### The band gaps of crystals of space group P-3m1

Here we turn to 6 crystals of space group P-3m1. Their band gaps, as calculated with revPBE in GPAW 26.7.0, are listed in the table that follows. Before these calculations were made, the crystal structures had been relaxed with a different method, rev-vdW-DF2. The column for the mean atomic mass requires no calculation, as it is given by the formula of each crystal.

| crystal | band gap (eV) | mean atomic mass (u) |
|---|---|---|
| Sc2Ge2S5 | 0.954 | 44 |
| Sc2Ge2Se5 | 0.800 | 70 |
| WMoTe4 | 0.721 | 132 |
| Sc2Ge2Te5 | 0.646 | 97 |
| Ge2Sb2Te5 | 0.247 | 114 |
| TaMoTe4 | 0.000 | 131 |

We can see a general tendency here: where the mean atomic mass is higher, the band gap is mostly smaller. WMoTe4 is one case that doesn't fit. Its mean atomic mass of 132 u is higher than the 114 u of Ge2Sb2Te5. Its band gap of 0.721 eV is larger than the 0.247 eV of Ge2Sb2Te5. If we separate out the 3 crystals that contain scandium, their mean band gap comes to 0.800 eV, compared with 0.323 eV for the others.

Calculations with revPBE usually underestimate band gaps compared with measurement.